This entry records calculated estimated Vickers hardness, lattice parameter c and formation energy for 10 crystals of space group P31m. All values were obtained with PET-OMat-S as implemented in UPET.

\begin{tabular}{lrrr}
\hline
crystal & estimated Vickers hardness (GPa) & c (Å) & formation energy (eV/atom) \\
\hline
Ga5InAs3P3 & 5.73 & 6.6221 & -0.32 \\
AlGa2In3P6 & 5.67 & 6.6605 & -0.33 \\
AlGa2In3As6 & 4.46 & 6.9390 & -0.28 \\
Ga6Sb3As2P & 4.65 & 6.9148 & -0.20 \\
AlGa2In3N6 & 11.62 & 5.5387 & -0.31 \\
AlGa2In3Sb6 & 3.21 & 7.4609 & -0.11 \\
Al2In3BSb3P3 & 4.88 & 6.8539 & -0.12 \\
Al5GaP2N4 & 11.51 & 5.5022 & -0.81 \\
Si8GeSn3 & 6.20 & 6.7259 & 0.14 \\
AlIn3B2Sb3P3 & 3.12 & 6.7365 & 0.00 \\
\hline
\end{tabular}

The estimated Vickers hardness ranges from 3.12 GPa for AlIn3B2Sb3P3 to 11.62 GPa for AlGa2In3N6. In most cases, a crystal with a larger lattice parameter c has a lower estimated Vickers hardness. Comparing AlGa2In3As6 with AlIn3B2Sb3P3 gives a counterexample. The lattice parameter c is larger for AlGa2In3As6 (6.9390 Å against 6.7365 Å), while the estimated Vickers hardness is higher (4.46 GPa against 3.12 GPa). Taking the 4 crystals that contain antimony as a group gives a mean estimated Vickers hardness of 3.96 GPa, compared with 7.53 GPa for the rest of the table. These results do not indicate whether every crystal listed can be prepared, and some are purely hypothetical.